The table lists the band gap, density and lattice parameter a of 8 crystals of space group R-3 that contain tin, calculated with PBE in GPAW 26.7.0.

| crystal | band gap (eV) | density (g/cm³) | a (Å) |
|---|---|---|---|
| CoCu5Sn6 | 0.000 | 8.0 | 7.12 |
| MnSnO3 | 0.000 | 5.9 | 5.41 |
| CdSnS3 | 0.323 | 4.8 | 6.63 |
| Na2SnTeO6 | 1.161 | 5.4 | 5.54 |
| Ti2SnPbO6 | 1.999 | 5.4 | 5.56 |
| Na2WSnO6 | 2.751 | 6.1 | 5.53 |
| MgSnB2O6 | 3.692 | 4.4 | 4.76 |
| SrSnB2O6 | 3.694 | 4.4 | 4.99 |

Crystals with a larger band gap tend to have a smaller lattice parameter a. The trend does not hold for Ti2SnPbO6 and MnSnO3. Although the band gap of Ti2SnPbO6 is larger (1.999 eV versus 0.000 eV), its lattice parameter a, 5.56 Å, is larger than that of MnSnO3, 5.41 Å.